## Maximum gap near the Fermi level and maximum atomic spin moment of point defects in crystals that contain strontium

Each of the 8 point defects in crystals that contain strontium in the table was calculated with HSEsol in VASP, and the columns give the maximum gap near the Fermi level and maximum atomic spin moment that came out. The crystal structures were relaxed beforehand with r2SCAN, a different method from the one used for these values.

\begin{tabular}{lrrrr}
\hline
crystal & crystal structure & defect & max. gap near the Fermi level (eV) & max. spin moment of an atom (μB) \\
\hline
Sr2ZrTiO6 & I4/m & Ti-on-Sr antisite, cell of 30 atoms & 2.353 & 0.92 \\
Sr2ZrSnO6 & I4/m & 8.33\% N & 3.774 & 0.62 \\
Sr2TaInO6 & C2/m & Sr vacancy, cell of 29 atoms & 4.787 & 0.54 \\
SrCaTi2O6 & I-42m & Ti vacancy, cell of 39 atoms & 1.799 & 0.44 \\
SrCu2O2 & I4\_1/amd & 25\% N & 1.053 & 0.40 \\
SrTiO3 & I4/mcm & Na-doped, cell of 40 atoms & 2.728 & 0.35 \\
SrWO4 & I4\_1/a & Ta-doped, cell of 24 atoms & 4.867 & 0.34 \\
Sr3BPO3 & P6\_3/mmc & 12.5\% S & 2.319 & 0.01 \\
\hline
\end{tabular}

In the maximum gap near the Fermi level column the two ends are Ta-doped SrWO4 and SrCu2O2 with 25% N: Ta-doped SrWO4 has the largest maximum gap near the Fermi level with 4.867 eV, and SrCu2O2 with 25% N the smallest maximum gap near the Fermi level with 1.053 eV. The maximum gap near the Fermi level does not follow the maximum atomic spin moment in any clear way across these crystals.